This table holds mean nearest-neighbour distance and surface energy of 13 films with (001) faces. Each value is a PET-OMat-S result from UPET.

```
crystal       crystal structure    film  mean nearest-neighbour distance (Å)  surface energy (J/m²)
PdSe2(001)                 Pa-3   6.2 Å                                2.478                    0.2
MgTe(001)             rock salt  11.9 Å                                2.876                    0.2
VO2(001)                   C2/m  18.5 Å                                1.833                    0.6
YVO4(001)                I4_1/a   5.6 Å                                1.831                    0.6
ZnWO4(001)                 P2/c   7.5 Å                                1.900                    1.1
MnAu2(001)               I4/mmm  17.4 Å                                2.787                    1.2
YNi(001)                   Pnma   8.1 Å                                2.591                    1.2
ZrHfN2(001)            I4_1/amd   4.6 Å                                2.191                    1.2
Ti(001)                     fcc   6.2 Å                                2.792                    1.4
Nb3CN2(001)                Immm   9.4 Å                                2.160                    1.6
Mg2ZnO3(001)               Immm  17.9 Å                                2.092                    2.0
Ti2CrN3(001)               Immm  17.5 Å                                2.056                    2.4
Cr(001)                     bcc  10.0 Å                                2.479                    3.5
```

No clear link between mean nearest-neighbour distance and surface energy appears here. Nearly equal mean nearest-neighbour distance (2.478 Å for PdSe2(001), 2.479 Å for Cr(001)) comes here with clearly different surface energy, 0.2 J/m² against 3.5 J/m².